# Results for films that contain tin: band gap, electron affinity and ionisation energy

For each of 9 films that contain tin, the table gives band gap, electron affinity and ionisation energy. Values are results of MS2 calculations carried out with VASP. The calculations were performed on structures previously relaxed with r2SCAN.

```
crystal          crystal structure             film  band gap (eV)  electron affinity (eV)  ionisation energy (eV)
SnO2(0001)                  P3_221            8.3 Å            2.1                     5.5                    7.58
SnS2(110)                    I-42d            7.8 Å            2.1                     4.7                    6.74
SiSn(11-20)               wurtzite  8.5 Å, H-capped            1.9                     3.1                    5.03
GeSnO4(001)                 I4_1/a            5.4 Å            1.8                     6.2                    7.98
Si2GeSn(11-20)                 R3m  8.3 Å, H-capped            1.6                     3.3                    4.86
Zn2SnO4(010)                  Pbam           14.6 Å            1.5                     4.7                    6.26
HfSnS4(110)                   Imma           10.4 Å            1.4                     5.0                    6.41
HfSnO4(100)                   Cmmm           10.2 Å            1.4                     6.0                    7.37
GeSnSb2Te5(010)                 Cm           12.4 Å            0.6                     4.0                    4.59
```

A larger electron affinity mostly goes with a higher ionisation energy in this set. The tendency does not hold for GeSnSb2Te5(010) compared with SiSn(11-20). With a larger electron affinity (4.0 eV, against 3.1 eV for SiSn(11-20)), GeSnSb2Te5(010) has a lower ionisation energy, 4.59 eV against 5.03 eV.

For the 4 crystals in the table that contain oxygen, the electron affinity averages 5.6 eV. The remaining crystals average 4.0 eV. In this table the electron affinity is largest for GeSnO4(001) and smallest for SiSn(11-20), with values of 6.2 eV and 3.1 eV.